Calculated density and bulk modulus of crystals with the rock-salt structure

The table below lists the density and bulk modulus of 11 crystals with the rock-salt structure. All values were calculated with r2SCAN+D3(BJ) using GPAW.

```
crystal,density (g/cm³),bulk modulus (GPa)
CdS,6.028,86.8
NaF,2.904,56.9
KCl,2.070,21.8
SrTe,4.828,36.8
RbCl,2.859,18.5
CdSe,7.069,74.8
CsCl,3.345,15.6
KH,1.545,15.6
ZnSe,6.507,85.0
HgTe,9.814,56.9
NaH,1.491,26.2
```

The bulk modulus tends to be higher where the density is higher. The tendency does not hold for CsCl and NaH. Here CsCl has the higher density (3.345 g/cm³, against 1.491 g/cm³ for NaH), but its bulk modulus, 15.6 GPa, is lower than the 26.2 GPa found for NaH. HgTe and CdS constitute a further case in which the tendency is not obeyed. Despite the higher density of HgTe (9.814 g/cm³, as against 6.028 g/cm³), the bulk modulus calculated for HgTe, 56.9 GPa, is lower than the 86.8 GPa of CdS. When the 3 crystals that contain chlorine are taken separately, their bulk moduli average 18.6 GPa. The other crystals average 54.9 GPa.